Results for volumes per atom of crystals with the fluorite structure

The table lists the volumes per atom of 7 crystals with the fluorite structure, as calculated with PBE in VASP. Unlike the other columns, the mean atomic mass follows directly from the formula.

| crystal | mean atomic mass (u) | volume per atom (Å³) |
|---|---|---|
| SbSe2 | 93.23 | 27.38 |
| TiTe2 | 101.02 | 27.03 |
| ScSi2 | 33.71 | 20.10 |
| NbCu2 | 73.33 | 17.29 |
| ZnPt2 | 151.85 | 16.82 |
| MoSi2 | 50.71 | 16.77 |
| PbO2 | 79.73 | 13.19 |

Across these crystals, the volume per atom gives no clear indication of the mean atomic mass. The volume per atom ranges from 13.19 Å³ for PbO2 to 27.38 Å³ for SbSe2. Although ZnPt2 and MoSi2 have almost equal volumes per atom (16.82 Å³ and 16.77 Å³), their mean atomic masses are clearly different, at 151.85 u and 50.71 u.